Using FLEUR, WC calculations were carried out for 10 crystals of space group Pmm2. The table holds their calculated density of states near the Fermi level and Fermi velocity. All structures were taken from prior relaxations with PBE. The mean atomic masses were derived from the formulas alone. Not all of these crystals are necessarily obtainable in practice, and some are purely hypothetical. Calculations of this kind did not settle that question.

```
crystal	DOS within 0.2 eV of the Fermi level (states/eV per atom)	mean Fermi velocity (×10⁵ m/s)	mean atomic mass (u)
Ag3Sb	0.291	9.34	111.34
NiPdSiGe	0.312	6.11	66.46
CoIrSiGe	0.499	3.59	87.97
In3Sb	0.502	8.25	116.55
CoPtSiGe	0.587	3.00	88.68
CrMoN2	0.646	3.42	43.99
Ti2CN	0.766	2.26	30.44
ScHf2V	1.119	2.23	113.22
ScTa2V	1.144	3.00	114.45
Mn2CrCo	1.215	2.67	55.20
```

The highest Fermi velocity in the table belonged to Ag3Sb (9.34 ×10⁵ m/s), the lowest to ScHf2V (2.23 ×10⁵ m/s). Crystals with a higher density of states near the Fermi level mostly had a lower Fermi velocity. Against this, ScTa2V had a higher density of states near the Fermi level than Ti2CN (1.144 states/eV per atom and 0.766 states/eV per atom), while its Fermi velocity was higher (3.00 ×10⁵ m/s and 2.26 ×10⁵ m/s). A further departure was recorded for Mn2CrCo relative to ScHf2V. Its density of states near the Fermi level was higher (1.215 states/eV per atom against 1.119 states/eV per atom), and its Fermi velocity was nevertheless higher (2.67 ×10⁵ m/s against 2.23 ×10⁵ m/s).